This section collects effective hole mass and band gap for 7 crystals that contain gallium. The values are results of LDA calculations carried out with SIESTA. These calculations start from structures that had previously been relaxed with r2SCAN.

| crystal | hole mass (mₑ) | band gap (eV) |
|---|---|---|
| GaInP2 (Amm2) | 0.2 | 0.91 |
| AlGa6As5P2 (R3m) | 0.1 | 0.75 |
| Al2Ga6AsP7 (P3m1) | 0.3 | 1.17 |
| AlGa3O6 (R3) | 1.5 | 3.30 |
| Al3Ga2As5 (R3m) | 0.2 | 0.96 |
| Ga6As5P (P3m1) | 0.1 | 0.53 |
| ScGaO3 (P6_3/mmc) | 1.1 | 2.78 |

- There is a general tendency for the band gap to be larger in crystals whose effective hole mass is larger.
- Of all entries, Ga6As5P shows the smallest band gap, 0.53 eV, and AlGa3O6 the largest, 3.30 eV.
- Among the entries, 4 contain phosphorus. Their mean band gap is 0.84 eV, compared with 2.35 eV for the rest.

Band gaps calculated with LDA are usually smaller than measured ones.